This table covers mean nearest-neighbour distance and formation energy for 12 crystals that contain scandium. The numbers come from calculations. They were run in Quantum ESPRESSO with PBEsol. The mean atomic mass is known from the formula alone. The calculations do not produce it.

```
crystal       structure  mean atomic mass (u)  mean nearest-neighbour distance (Å)  formation energy (eV/atom)
LaYScAlO6            R3                    40                               2.0215                     −3.3748
KScZr2O6          I-42m                    36                               2.1553                     −3.1317
YSc3S4            Pm-3m                    44                               2.6197                     −2.0231
YSc4N5             C2/m                    34                               2.2164                     −2.0231
YScN2            P4/mmm                    40                               2.3366                     −1.9029
Y3Sc6GaN10         Amm2                    37                               2.1865                     −1.7573
Sc8Te3Se5          Imm2                    71                               2.7117                     −1.4854
LiScTaS4           P2/m                    52                               2.4771                     −1.4458
Sc2GaInS6            R3                    47                               2.4762                     −1.2243
ScAlGa2In2N6         Cm                    44                               1.9739                     −0.7084
YSc3Ag4           Im-3m                    82                               2.9752                     −0.3016
Sc2Fe            I4/mcm                    49                               2.6683                     −0.0643
```

The mean atomic mass tends to follow the mean nearest-neighbour distance. Crystals whose mean nearest-neighbour distance is larger mostly have a mean atomic mass that is higher. YSc4N5 and ScAlGa2In2N6 break this trend. YSc4N5 has the larger mean nearest-neighbour distance of the two, 2.2164 Å against 1.9739 Å. Yet its mean atomic mass is lower: 34 u against 44 u. YSc3Ag4 has the largest mean nearest-neighbour distance in the table, at 2.9752 Å. ScAlGa2In2N6 has the smallest, at 1.9739 Å. A calculated result says nothing about synthesis. Some of these crystals have only been predicted.